Below, 10 crystals that contain hafnium are listed together with their volume per atom, minimum direct gap and density, which were obtained from PBE calculations in SIESTA 5.4.2.

```
crystal    structure  volume per atom (Å³)  minimum direct gap (eV)  density (g/cm³)
Hf4Se3S5          Cm                 24.18                      0.3              6.4
Zr2HfTiO8      I-42m                 11.27                      3.5              6.6
HfWO5         Pmn2_1                 14.59                      1.0              7.2
ZrHfO4       P-42_1m                 12.93                      3.6              7.1
Hf2TiO6         C222                 22.91                      4.4              4.0
ZrHf3O8         P2/m                 12.85                      3.6              8.1
ZrHf2GeO8       C2/m                 10.94                      1.7              8.2
Hf3GeO8           C2                 28.25                      4.8              3.6
HfGe3O8         Cmmm                 10.78                      1.1              6.7
Sr2HfO4       I4/mmm                 15.56                      3.8              6.4
```

- Crystals with a higher density tend to have a smaller volume per atom.
- An exception is found in HfWO5 and Zr2HfTiO8: the density of HfWO5 is higher (7.2 g/cm³ against 6.6 g/cm³), yet its volume per atom is larger (14.59 Å³ against 11.27 Å³).
- Although more room is taken up per atom in HfWO5, its density is higher than that of Zr2HfTiO8. The reason is that the atoms of HfWO5 are heavier on average, at 63.2 u compared with 44.7 u, and density is given by the mean atomic mass over the volume per atom.